This table reports calculated density of states near the Fermi level and formation energy for 14 crystals of space group P2/m that contain molybdenum. The calculations were made with r2SCAN in GPAW.

| crystal | DOS within 0.2 eV of the Fermi level (states/eV per atom) | formation energy (eV/atom) |
|---|---|---|
| Zr2TiMoN4 | 0.317 | -1.5121 |
| TiMo3N4 | 0.420 | -0.8090 |
| HfTi2MoC4 | 0.367 | -0.7897 |
| ZrTi2MoC4 | 0.371 | -0.7657 |
| HfMo3N4 | 0.430 | -0.7466 |
| ZrMo3N4 | 0.442 | -0.7456 |
| Ti2NbMoC4 | 0.362 | -0.7285 |
| NbMo3N4 | 0.472 | -0.6577 |
| TaMo3N4 | 0.470 | -0.6374 |
| TiNbMo4 | 0.758 | -0.1038 |
| TiMo7 | 0.518 | -0.0724 |
| NbMo | 0.610 | -0.0713 |
| NbW2Mo | 0.394 | -0.0630 |
| WMo3 | 0.517 | -0.0023 |

Where one crystal has a higher density of states near the Fermi level than another, its formation energy is in most cases higher too. NbMo3N4 does not fit this tendency: its density of states near the Fermi level is higher than that of NbW2Mo (0.472 states/eV per atom against 0.394 states/eV per atom), yet its formation energy is lower (-0.6577 eV/atom against -0.0630 eV/atom). For TiMo3N4 -0.8090 eV/atom, ZrMo3N4 -0.7456 eV/atom, HfMo3N4 -0.7466 eV/atom, which varies only one element down a group of the periodic table, the formation energy changes direction along the way. Of the crystals in the table, WMo3 has the highest formation energy (-0.0023 eV/atom) and Zr2TiMoN4 the lowest (-1.5121 eV/atom). The mean formation energy is -1.0078 eV/atom for the 3 crystals that contain zirconium and -0.4256 eV/atom for the others. Whether each of these crystals can actually be made is not shown by such calculations. Some are known only on paper.